### Elastic constant C44, Young's modulus and elastic constant C11 for crystals that contain strontium

Below are the elastic constant C44, Young's modulus and elastic constant C11 of 11 crystals that contain strontium. These were computed, not measured. We used PET-OMAD-S as run in UPET.

```
crystal	structure	C44 (GPa)	Young's modulus (GPa)	C11 (GPa)
SrGa2Pt3	P6/mmm	57.7	165.6	210
SrIr2	cubic Laves	57.9	146.3	223
SrOs4Sb12	Im-3	33.9	111.4	173
Sr6TeCN2	P4/mmm	25.8	85.8	105
SrNiF6	R-3m	28.1	65.2	78
SrPdTe	I4_1md	17.8	60.2	88
BaSrHgP2	P3m1	25.8	55.8	83
SrLi2GeS4	I-42m	20.4	55.2	84
Sr2CaBi2	P-3m1	17.9	33.4	47
SrTl	CsCl type	23.2	29.0	31
SrCa	CsCl type	17.3	21.7	18
```

Elastic constant C11 and Young's modulus tended to rise together. A higher elastic constant C11 usually came with a higher Young's modulus. SrLi2GeS4 went against this. Its elastic constant C11 was higher than that of SrNiF6 (84 GPa against 78 GPa). Yet its Young's modulus was lower: 55.2 GPa against 65.2 GPa.